For each of 13 crystals of four elements, the file records the Grüneisen parameter, heat capacity at 300 K and isotopically pure lattice thermal conductivity at 300 K as calculated with PBEsol using VASP 6.6.1.

| crystal | Grüneisen parameter at 300 K | isobaric heat capacity at 300 K (J/(K·mol of atoms)) | lattice thermal conductivity at 300 K, single isotopes (W/(m K)) |
|---|---|---|---|
| Zr2SiGeO8 (I-4) | 1.075 | 17.44 | 11 |
| Ba2TaAlO6 (Fm-3m) | 1.673 | 19.99 | 9 |
| Ba2ZnWO6 (Fm-3m) | 1.803 | 20.84 | 4 |
| Ba2ZnMoO6 (Fm-3m) | 1.845 | 20.93 | 4 |
| Ba2ZnTeO6 (Fm-3m) | 1.974 | 21.16 | 4 |
| AlGa2InP4 (I-42m) | 0.571 | 21.79 | 37 |
| AlGa2InP4 (P-4m2) | 0.631 | 21.82 | 32 |
| BeCdSeS (P3m1) | 0.712 | 22.33 | 14 |
| MgZnSeS (R3m) | 0.715 | 22.89 | 15 |
| MgZn2Se2S (I-4m2) | 0.655 | 23.16 | 12 |
| ZnCdSeS (R3m) | 0.688 | 23.57 | 11 |
| Zn2CdTeSe2 (P3m1) | 0.696 | 24.04 | 4 |
| ZnCdTeSe (Pmm2) | 0.693 | 24.17 | 6 |

Averaged over the 3 entries that contain aluminium, the isotopically pure lattice thermal conductivity at 300 K is 26 W/(m K), compared with 8 W/(m K) for the rest. On the whole, Grüneisen parameter and isotopically pure lattice thermal conductivity at 300 K move in opposite directions: where the Grüneisen parameter is larger, the isotopically pure lattice thermal conductivity at 300 K tends to be lower. One counter-example is Ba2TaAlO6, whose Grüneisen parameter of 1.673 is larger than the 0.696 of Zn2CdTeSe2. Even so, its isotopically pure lattice thermal conductivity at 300 K is higher, at 9 W/(m K) compared with 4 W/(m K).